In this example we consider 14 films that contain arsenic. For each of them the mean nearest-neighbour distance, electron affinity, band gap and ionisation energy were calculated at the PBE level using GPAW 26.7.0, and the results are collected in the following table.

```
crystal              crystal structure    film  mean nearest-neighbour distance (Å)  electron affinity (eV)  band gap (eV)  ionisation energy (eV)
K4BeAsP(11-20)                     R3m   8.5 Å                                 2.70                   2.504            0.2                     2.7
LiMgAs(110)               half-Heusler   6.6 Å                                 2.63                   3.337            1.3                     4.6
GaCuAsCl(010)                       Cc   3.9 Å                                 2.28                   3.455            2.2                     5.7
Ga3InAs4(010)                       Cm   8.3 Å                                 2.49                   3.924            1.2                     5.1
GaAs(001)                         Pa-3   7.1 Å                                 2.47                   3.926            1.3                     5.2
GaInBiAs(11-20)                    R3m   8.9 Å                                 2.60                   3.947            0.5                     4.5
Al3Ga3Bi2SbAs3(010)                 Cm  19.2 Å                                 2.55                   3.979            0.3                     4.3
Al2GaAs3(010)                     Imm2  12.2 Å                                 2.47                   4.112            1.0                     5.2
GaInSbAs(100)                     Pmm2  15.3 Å                                 2.63                   4.248            0.3                     4.6
Al4As3F3(010)                       Cm   5.9 Å                                 2.07                   4.376            1.2                     5.5
In2AsN(100)                     Pmn2_1   7.8 Å                                 2.25                   4.392            0.7                     5.1
Ga3Sb2As(11-20)                   P3m1   6.4 Å                                 2.59                   4.517            0.2                     4.8
MgSnAs2(11-20)                     R3m   8.6 Å                                 2.58                   4.518            0.6                     5.1
AlGa2Sb2As(11-20)                 P3m1   6.5 Å                                 2.58                   4.640            0.2                     4.9
```

The table suggests an inverse connection between mean nearest-neighbour distance and ionisation energy. Crystals with a larger mean nearest-neighbour distance usually show a lower ionisation energy. The tendency does not hold for every pair. Compare Ga3Sb2As(11-20) and Al3Ga3Bi2SbAs3(010): Ga3Sb2As(11-20) has the larger mean nearest-neighbour distance (2.59 Å against 2.55 Å), while its ionisation energy is higher (4.8 eV against 4.3 eV).

The same kind of deviation appears for GaAs(001) and In2AsN(100). The mean nearest-neighbour distance is larger for GaAs(001) (2.47 Å) than for In2AsN(100) (2.25 Å), and yet GaAs(001) has the higher ionisation energy, 5.2 eV compared with 5.1 eV. The mean nearest-neighbour distance ranges from 2.07 Å for Al4As3F3(010) to 2.70 Å for K4BeAsP(11-20).